**Distance to the site's neighbours, change in volume per atom and density of states near the Fermi level of point defects in crystals that contain nitrogen**

This table holds calculated distance to the site's neighbours, change in volume per atom and density of states near the Fermi level of 10 point defects in crystals that contain nitrogen. Method: PBE, program: unnamed code.

| crystal | crystal structure | defect | mean distance to neighbours (Å) | change in volume (%) | DOS within 0.4 eV of the Fermi level (states/eV per atom) |
|---|---|---|---|---|---|
| TaWMoN3 | R3 | Bi-doped, +0.75% biaxial strain in the (0001) plane, cell of 24 atoms | 2.446 | 3.09 | 0.4 |
| HfTi4N5 | R-3m | 20% S | 2.584 | 10.32 | 0.5 |
| Ta2Nb3N5 | P-6m2 | Mo-doped, cell of 40 atoms | 2.217 | −0.39 | 0.1 |
| Cd2Co3Cu3N2 | P-4m2 | 8.33% Mn | 1.912 | 0.11 | 0.6 |
| TaN | WC type | Se-doped, cell of 36 atoms | 2.404 | 3.53 | 0.1 |
| TiN | rock salt | 12.5% O | 2.217 | 0.69 | 0.4 |
| HfN | rock salt | C-doped, cell of 54 atoms | 2.255 | 0.30 | 0.3 |
| TiNb3N4 | P-6m2 | Hf-doped, cell of 32 atoms | 2.234 | 1.28 | 0.4 |
| WMoN2 | P6_3/mmc | C-doped, cell of 32 atoms | 2.175 | 0.16 | 0.4 |
| AlGaAsN | P3m1 | Ge-doped, cell of 36 atoms | 2.477 | 1.14 | 0.1 |

The largest change in volume per atom belongs to HfTi4N5 with 20% S (10.32 %), the smallest to Mo-doped Ta2Nb3N5 (−0.39 %). Crystals with a larger distance to the site's neighbours mostly have a larger change in volume per atom as well. The trend fails for Ge-doped AlGaAsN against Se-doped TaN. Distance to the site's neighbours: 2.477 Å and 2.404 Å. Change in volume per atom: 1.14 % and 3.53 %. So Ge-doped AlGaAsN has the larger distance to the site's neighbours, yet its change in volume per atom is smaller. Mean change in volume per atom: 4.10 % for the 3 crystals that contain titanium, 1.13 % for the rest.